## Calculated band gap, mean nearest-neighbour distance and density for crystals that contain cadmium

For 10 crystals that contain cadmium, band gap, mean nearest-neighbour distance and density were computed using RPBE+D3 in VASP 6.6.1, and the results are collected below. The column for mean atomic mass is taken from the formula of each crystal.

| crystal | mean atomic mass (u) | band gap (eV) | mean nearest-neighbour distance (Å) | density (g/cm³) |
|---|---|---|---|---|
| ZnCdSn2O6 (R3) | 51 | 1.2 | 2.08 | 6.670 |
| ZnCdSiS4 (Imma) | 48 | 0.8 | 2.36 | 4.060 |
| CdS (wurtzite) | 72 | 1.3 | 2.55 | 4.682 |
| Cd3HgS4 (P-43m) | 83 | 0.8 | 2.56 | 5.361 |
| CdSe (wurtzite) | 96 | 0.8 | 2.67 | 5.430 |
| Cd3HgSe4 (P-43m) | 107 | 0.3 | 2.67 | 6.012 |
| Al2CdTe4 (I-4) | 97 | 1.8 | 2.67 | 4.889 |
| CdCl2 (R-3m) | 61 | 3.5 | 2.69 | 3.866 |
| CdTe (wurtzite) | 120 | 0.8 | 2.85 | 5.574 |
| Cd3HgTe4 (P-43m) | 131 | 0.3 | 2.85 | 6.063 |

Sorting by mean atomic mass puts the crystals roughly, but not strictly, in order of rising mean nearest-neighbour distance. Compare Cd3HgS4 with CdCl2. The mean atomic mass of Cd3HgS4 is 83 u, that of CdCl2 61 u, and yet the mean nearest-neighbour distance of Cd3HgS4 (2.56 Å) is smaller than that of CdCl2 (2.69 Å). Series with one element replaced by the next heavier one in its group: Cd3HgS4 2.56 Å, Cd3HgSe4 2.67 Å, Cd3HgTe4 2.85 Å. The mean nearest-neighbour distance increases at each step.

Usually RPBE+D3 gives band gaps below the measured ones.